The table lists the density and volume per atom of 10 crystals of space group P3m1, calculated with PBEsol in VASP. The mean atomic mass is not a calculated result. It follows directly from the formula.

```
crystal     density (g/cm³)  mean atomic mass (u)  volume per atom (Å³)
HfSi5Ge3C3              5.4                  47.7                 14.55
SiGePb2O8               3.6                  53.6                 24.57
ZrSi3Ge4                4.2                  58.2                 22.82
Al2GaSbAs2              4.4                  65.9                 24.91
HgSiCS                  7.2                  68.2                 15.67
CdHg3S4                 6.9                 105.3                 25.36
Al3CoPt4               13.5                 115.0                 14.20
TlAgSe2                 6.8                 117.5                 28.50
AgInTe2                 6.0                 119.5                 33.21
Ge3Sn5Pb4               6.8                 136.7                 33.39
```

The volume per atom ranges from 14.20 Å³ for Al3CoPt4 to 33.39 Å³ for Ge3Sn5Pb4. Crystals with a larger volume per atom mostly have a higher mean atomic mass as well. SiGePb2O8 and Al3CoPt4 run counter to this tendency. The volume per atom of SiGePb2O8 (24.57 Å³) exceeds that of Al3CoPt4 (14.20 Å³), whereas the mean atomic mass of SiGePb2O8 (53.6 u) is lower than that of Al3CoPt4 (115.0 u).